Defect formation energy, maximum shift of a host atom and outward shift of the neighbours of point defects in crystals that contain nitrogen

For each of 19 point defects in crystals that contain nitrogen, the table shows the defect formation energy, maximum shift of a host atom and outward shift of the neighbours. These figures were computed with PET-OMAD-S, using UPET 0.3.1.

```json
[
  {"crystal": "AlIn3PN3", "crystal structure": "Pm", "defect": "P-on-In antisite (site 2 of 3), cell of 32 atoms", "defect formation energy (eV)": -1.171, "max. shift of a host atom (Å)": 0.49, "mean outward shift of neighbours (Å)": -0.4},
  {"crystal": "AlGa6P4N3", "crystal structure": "R3m", "defect": "N-on-P antisite (site 2 of 4), cell of 56 atoms", "defect formation energy (eV)": -0.265, "max. shift of a host atom (Å)": 0.37, "mean outward shift of neighbours (Å)": -0.3},
  {"crystal": "TiWN2", "crystal structure": "P3m1", "defect": "W vacancy (site 1 of 2), cell of 31 atoms", "defect formation energy (eV)": 1.022, "max. shift of a host atom (Å)": 0.25, "mean outward shift of neighbours (Å)": 0.0},
  {"crystal": "HfTiCN", "crystal structure": "P4/mmm", "defect": "Ti vacancy, cell of 31 atoms", "defect formation energy (eV)": 4.850, "max. shift of a host atom (Å)": 0.15, "mean outward shift of neighbours (Å)": 0.1},
  {"crystal": "ScIn3N4", "crystal structure": "Pm-3m", "defect": "N vacancy (next to 4 In and 2 Sc), cell of 31 atoms", "defect formation energy (eV)": 1.461, "max. shift of a host atom (Å)": 0.14, "mean outward shift of neighbours (Å)": 0.0},
  {"crystal": "Ta2Nb3N5", "crystal structure": "P-6m2", "defect": "Nb vacancy (site 1 of 2), cell of 39 atoms", "defect formation energy (eV)": 2.866, "max. shift of a host atom (Å)": 0.13, "mean outward shift of neighbours (Å)": 0.1},
  {"crystal": "YSc5N6", "crystal structure": "C2/m", "defect": "N vacancy (next to 5 Sc and 1 Y), cell of 35 atoms", "defect formation energy (eV)": 3.695, "max. shift of a host atom (Å)": 0.11, "mean outward shift of neighbours (Å)": 0.1},
  {"crystal": "TiN", "crystal structure": "I4/mmm", "defect": "Ti vacancy, +3% biaxial strain in the (001) plane, cell of 31 atoms", "defect formation energy (eV)": 3.847, "max. shift of a host atom (Å)": 0.09, "mean outward shift of neighbours (Å)": 0.1},
  {"crystal": "Ti2CN", "crystal structure": "C2/m", "defect": "Ti vacancy (next to 4 C and 2 N), cell of 31 atoms", "defect formation energy (eV)": 6.603, "max. shift of a host atom (Å)": 0.08, "mean outward shift of neighbours (Å)": 0.1},
  {"crystal": "Sc3AlN4", "crystal structure": "Pmmm", "defect": "Al-on-Sc antisite (site 2 of 2), +0.75% biaxial strain in the (100) plane, cell of 32 atoms", "defect formation energy (eV)": 2.300, "max. shift of a host atom (Å)": 0.08, "mean outward shift of neighbours (Å)": -0.1},
  {"crystal": "ZrTi2N3", "crystal structure": "I4/mmm", "defect": "Ti-on-Zr antisite, cell of 30 atoms", "defect formation energy (eV)": -0.148, "max. shift of a host atom (Å)": 0.06, "mean outward shift of neighbours (Å)": -0.1},
  {"crystal": "WMoN2", "crystal structure": "P3m1", "defect": "N vacancy (site 2 of 4), cell of 31 atoms", "defect formation energy (eV)": 1.630, "max. shift of a host atom (Å)": 0.06, "mean outward shift of neighbours (Å)": 0.0},
  {"crystal": "Hf2InN", "crystal structure": "P6_3/mmc", "defect": "Hf-on-In antisite, cell of 32 atoms", "defect formation energy (eV)": 0.538, "max. shift of a host atom (Å)": 0.05, "mean outward shift of neighbours (Å)": 0.0},
  {"crystal": "ZrHfN2", "crystal structure": "R-3m", "defect": "Hf-on-Zr antisite, cell of 28 atoms", "defect formation energy (eV)": 0.115, "max. shift of a host atom (Å)": 0.04, "mean outward shift of neighbours (Å)": 0.0},
  {"crystal": "Zr2Hf3N5", "crystal structure": "C2/m", "defect": "N vacancy (next to 5 Hf and 1 Zr), cell of 29 atoms", "defect formation energy (eV)": 3.445, "max. shift of a host atom (Å)": 0.03, "mean outward shift of neighbours (Å)": 0.0},
  {"crystal": "HfTi2N3", "crystal structure": "I4/mmm", "defect": "N vacancy (next to 4 Hf and 2 Ti), cell of 29 atoms", "defect formation energy (eV)": 3.409, "max. shift of a host atom (Å)": 0.03, "mean outward shift of neighbours (Å)": 0.0},
  {"crystal": "Hf3CN2", "crystal structure": "P-3m1", "defect": "N vacancy, cell of 23 atoms", "defect formation energy (eV)": 3.849, "max. shift of a host atom (Å)": 0.03, "mean outward shift of neighbours (Å)": 0.0},
  {"crystal": "TaNbN2", "crystal structure": "Amm2", "defect": "N vacancy, +3% biaxial strain in the (11-20) plane, cell of 31 atoms", "defect formation energy (eV)": 2.566, "max. shift of a host atom (Å)": 0.03, "mean outward shift of neighbours (Å)": 0.0},
  {"crystal": "Ta2NbN3", "crystal structure": "P-6", "defect": "Ta-on-Nb antisite, cell of 36 atoms", "defect formation energy (eV)": -0.080, "max. shift of a host atom (Å)": 0.01, "mean outward shift of neighbours (Å)": 0.0}
]
```

Crystals with a higher defect formation energy tend to have a larger outward shift of the neighbours as well. Not every crystal fits. The Al-on-Sc antisite in Sc3AlN4 has the higher defect formation energy (2.300 eV, against -0.080 eV for the Ta-on-Nb antisite in Ta2NbN3) but the smaller outward shift of the neighbours (-0.1 Å, against 0.0 Å).

The defects are neutral. Their energies are for atoms exchanged with the pure elements.